# Crystals of space group P2_1 compared by volume per atom, formation energy, shear modulus and minimum optical phonon frequency

This table holds volume per atom, formation energy, shear modulus and minimum optical phonon frequency for 9 crystals of space group P2_1. The values come from MACE-MPA-0 calculations run in MACE 0.3.16.

| crystal | volume per atom (Å³) | formation energy (eV/atom) | shear modulus (GPa) | min. optical phonon at Γ (cm⁻¹) |
|---|---|---|---|---|
| YNbO4 | 12.53 | -3.168 | 63 | 95.2 |
| ScNbO4 | 11.33 | -3.138 | 79 | 109.5 |
| NbAlO4 | 10.20 | -2.810 | 81 | 117.9 |
| Al2CuPt | 14.11 | -0.660 | 53 | 84.7 |
| PdRuGe2 | 14.90 | -0.343 | 54 | 78.5 |
| GaFe2P | 11.56 | -0.276 | 74 | 117.4 |
| NiRuGe2 | 13.68 | -0.266 | 61 | 98.5 |
| CoAuAs2S2 | 16.97 | -0.239 | 65 | 83.0 |
| Fe2BSb | 13.90 | 0.173 | 34 | 74.5 |

For the shear modulus, the two ends of the table are Fe2BSb at 34 GPa and NbAlO4 at 81 GPa. The minimum optical phonon frequency and the shear modulus tend to rise together: a higher minimum optical phonon frequency usually comes with a higher shear modulus. The tendency does not hold for NiRuGe2 and CoAuAs2S2. The minimum optical phonon frequency of NiRuGe2 is higher, at 98.5 cm⁻¹ against 83.0 cm⁻¹, but its shear modulus is lower: 61 GPa against 65 GPa.